For 8 crystals that contain iron, we calculated the net spin moment per atom and Fermi velocity with r2SCAN in the unnamed code, and the results are collected in the table below. For the geometries, we relied on an earlier relaxation with PBEsol.

```json
[
  {"crystal": "Fe2Co (Fmmm)", "net moment per atom (μB)": 2.387, "mean Fermi velocity (×10⁵ m/s)": 5.52},
  {"crystal": "MnFePdSi (F-43m)", "net moment per atom (μB)": 1.251, "mean Fermi velocity (×10⁵ m/s)": 5.45},
  {"crystal": "FeCoPt2 (P4/mmm)", "net moment per atom (μB)": 1.464, "mean Fermi velocity (×10⁵ m/s)": 4.71},
  {"crystal": "FePd (C2/m)", "net moment per atom (μB)": 1.677, "mean Fermi velocity (×10⁵ m/s)": 4.22},
  {"crystal": "FeNi (C2/m)", "net moment per atom (μB)": 1.724, "mean Fermi velocity (×10⁵ m/s)": 3.48},
  {"crystal": "FeCoNi (P3m1)", "net moment per atom (μB)": 1.763, "mean Fermi velocity (×10⁵ m/s)": 3.05},
  {"crystal": "Fe2CoNi (P4/mmm)", "net moment per atom (μB)": 2.122, "mean Fermi velocity (×10⁵ m/s)": 2.96},
  {"crystal": "MgFeO2 (R-3m)", "net moment per atom (μB)": 1.000, "mean Fermi velocity (×10⁵ m/s)": 2.55}
]
```

No clear relation between Fermi velocity and net spin moment per atom is apparent in this table. Of all entries, Fe2Co has the highest Fermi velocity (5.52 ×10⁵ m/s) and MgFeO2 the lowest (2.55 ×10⁵ m/s).